## Calculated density, effective hole mass and minimum direct gap of crystals that contain cerium

The table below lists the density, effective hole mass and minimum direct gap of 7 crystals that contain cerium, all calculated with PBEsol in VASP.

```
crystal	structure	density (g/cm³)	hole mass (mₑ)	minimum direct gap (eV)
CeTeO	half-Heusler	6.474	1.2	0.814
BaCeO3	Pnma	6.455	1.2	2.225
CeO2	fluorite	7.269	1.3	2.053
Ce2HfO6	P-3m1	8.364	1.8	1.734
CeHfO4	C2/c	8.493	1.8	1.945
Li8CeO6	R-3	3.364	2.1	2.582
Ce2ZrO6	P-3m1	6.988	2.2	1.879
```

Setting the effective hole mass against the minimum direct gap, we find no consistent pattern in these crystals.